Lattice parameter b, mean nearest-neighbour distance and density of crystals of space group P-1 that contain chlorine

The values in this table are lattice parameter b, mean nearest-neighbour distance and density for 14 crystals of space group P-1 that contain chlorine, calculated in VASP at the HSE06+D3 level.

```
crystal         b (Å)  mean nearest-neighbour distance (Å)  density (g/cm³)
ZnH14C14N2Cl2O   9.09                                1.233             1.63
CdH14C14N2Cl2O   9.25                                1.251             1.78
HgH14C14N2Cl2O   9.24                                1.253             2.17
H5C9SClO         8.83                                1.264             1.67
H5SeC9ClO        8.89                                1.272             2.01
TeH5C9ClO        9.08                                1.284             2.28
PdH12C12N2Cl4    7.14                                1.293             1.97
HC4NCl           6.17                                1.314             1.78
H2C9S2N2Cl2      7.92                                1.365             1.88
P2H2C9S2Cl2      8.79                                1.436             1.87
As2H2C9S2Cl2     8.87                                1.451             2.29
HgH4C3NCl2       8.10                                1.475             3.41
C4S3Cl4          8.06                                1.645             1.91
GaHgCl4          6.72                                2.238             3.88
```

If you compare lattice parameters b and mean nearest-neighbour distances, the crystals with the larger lattice parameters b mostly have the smaller mean nearest-neighbour distances. An example that does not fit is As2H2C9S2Cl2 against PdH12C12N2Cl4: 8.87 Å against 7.14 Å in lattice parameter b, but 1.451 Å against 1.293 Å in mean nearest-neighbour distance, so the mean nearest-neighbour distance of As2H2C9S2Cl2 is larger. Likewise, HgH4C3NCl2 has a larger lattice parameter b than HC4NCl (8.10 Å and 6.17 Å), while the mean nearest-neighbour distance of HgH4C3NCl2, 1.475 Å, is larger than the 1.314 Å found for HC4NCl. CdH14C14N2Cl2O has the largest lattice parameter b, at 9.25 Å, while HC4NCl has the smallest, at 6.17 Å. Replacing one element by the next one down its group gives ZnH14C14N2Cl2O 9.09 Å, CdH14C14N2Cl2O 9.25 Å, HgH14C14N2Cl2O 9.24 Å, and the lattice parameter b shows no steady trend.